# Elastic constant C33, longitudinal speed of sound, Poisson's ratio and volume per atom of crystals of space group R3c

Listed below are 11 crystals of space group R3c with their elastic constant C33, longitudinal speed of sound, Poisson's ratio and volume per atom, all calculated in UPET 0.3.1 with PET-OMat-S.

| crystal | C33 (GPa) | longitudinal speed of sound (km/s) | Poisson's ratio | volume per atom (Å³) |
|---|---|---|---|---|
| LiNbO3 | 209.47 | 6.3 | 0.28 | 11.1 |
| MnGeO3 | 254.53 | 7.1 | 0.27 | 10.4 |
| TiAlO3 | 276.76 | 8.6 | 0.30 | 9.8 |
| NaNbO3 | 171.11 | 6.1 | 0.31 | 12.6 |
| Au3PS3 | 37.07 | 2.3 | 0.39 | 22.3 |
| TiInO3 | 128.36 | 5.6 | 0.31 | 12.0 |
| MgSiO3 | 347.82 | 10.1 | 0.24 | 8.6 |
| Ag3BiS3 | 20.35 | 2.3 | 0.35 | 23.7 |
| AlGaS3 | 154.17 | 6.3 | 0.31 | 18.1 |
| AlInS3 | 126.95 | 5.6 | 0.31 | 19.9 |
| K3NbSe4 | 23.62 | 2.8 | 0.27 | 34.0 |

- A higher longitudinal speed of sound mostly goes with a lower Poisson's ratio.
- AlGaS3 has a higher longitudinal speed of sound than K3NbSe4 (6.3 km/s against 2.8 km/s). Its Poisson's ratio, at 0.31, is nevertheless higher than the 0.27 of K3NbSe4.
- The Poisson's ratio ranges from 0.24 for MgSiO3 to 0.39 for Au3PS3.
- A mean Poisson's ratio of 0.34 holds for the 4 crystals that contain sulfur, and one of 0.28 for the others.